The density, mean nearest-neighbour distance and density of states near the Fermi level given below for 7 crystals that contain ruthenium were obtained from HSE06 calculations performed with the unnamed code.

| crystal | density (g/cm³) | mean nearest-neighbour distance (Å) | DOS within 0.2 eV of the Fermi level (states/eV per atom) |
|---|---|---|---|
| Al3Cu2Ru (P4/mmm) | 6.46 | 2.563 | 0.14 |
| Al4Ni3Ru (P4/mmm) | 6.59 | 2.499 | 0.26 |
| Al3NiCuRu (Amm2) | 6.42 | 2.444 | 0.37 |
| Ta2CuRu (Cmmm) | 14.28 | 2.742 | 0.47 |
| Cu2Ru (CdI2 type) | 10.07 | 2.580 | 0.50 |
| Ta2Ru (I4/mmm) | 15.62 | 2.753 | 0.58 |
| VRu (CsCl type) | 9.64 | 2.571 | 1.19 |

In most cases, a crystal whose density is higher also has a mean nearest-neighbour distance that is larger. Al4Ni3Ru and Al3Cu2Ru depart from this trend: Al4Ni3Ru has the higher density (6.59 g/cm³ against 6.46 g/cm³), yet its mean nearest-neighbour distance is smaller (2.499 Å against 2.563 Å). Across the table, the mean nearest-neighbour distance is largest for Ta2Ru (2.753 Å) and smallest for Al3NiCuRu (2.444 Å).